Data on films with (100) faces that contain magnesium: surface energy and mean nearest-neighbour distance

Calculations with MACE-MPA-0 in MACE gave the surface energy and mean nearest-neighbour distance listed here for 10 films with (100) faces that contain magnesium.

| crystal | crystal structure | film | surface energy (J/m²) | mean nearest-neighbour distance (Å) |
|---|---|---|---|---|
| MgZnO2(100) | Pmn2_1 | 8.3 Å | 1.1 | 1.9469 |
| MgScSe2I(100) | I-4m2 | 8.5 Å | 0.3 | 2.6592 |
| Mg2SiSnN4(100) | I-4 | 4.7 Å | 1.6 | 1.9109 |
| MgZn5O6(100) | C2 | 14.5 Å | 0.9 | 1.9690 |
| Li3Mg2(100) | C2/m | 21.6 Å | 0.7 | 2.9426 |
| MgZn4S5(100) | I-4 | 17.1 Å | 0.8 | 2.3062 |
| MgO(100) | P4_2/mnm | 8.3 Å | 1.0 | 1.9158 |
| BaMgGe(100) | P4/nmm | 11.6 Å | 0.7 | 3.0006 |
| MgCuS2(100) | C2/m | 13.3 Å | 0.3 | 2.3898 |
| CaMg(100) | Cmmm | 5.9 Å | 0.6 | 3.2962 |

Across the table, the surface energy tends to be lower in crystals whose mean nearest-neighbour distance is larger. Compare BaMgGe(100) and MgCuS2(100): the mean nearest-neighbour distance is 3.0006 Å for BaMgGe(100) and 2.3898 Å for MgCuS2(100), while the surface energy is 0.7 J/m² and 0.3 J/m². So the crystal with the larger mean nearest-neighbour distance here has the higher surface energy.

Mg2SiSnN4(100) and MgO(100) show that a similar mean nearest-neighbour distance need not mean a similar surface energy. The mean nearest-neighbour distances are 1.9109 Å and 1.9158 Å, the surface energies 1.6 J/m² and 1.0 J/m². The largest mean nearest-neighbour distance in the table belongs to CaMg(100), at 3.2962 Å, and the smallest to Mg2SiSnN4(100), at 1.9109 Å.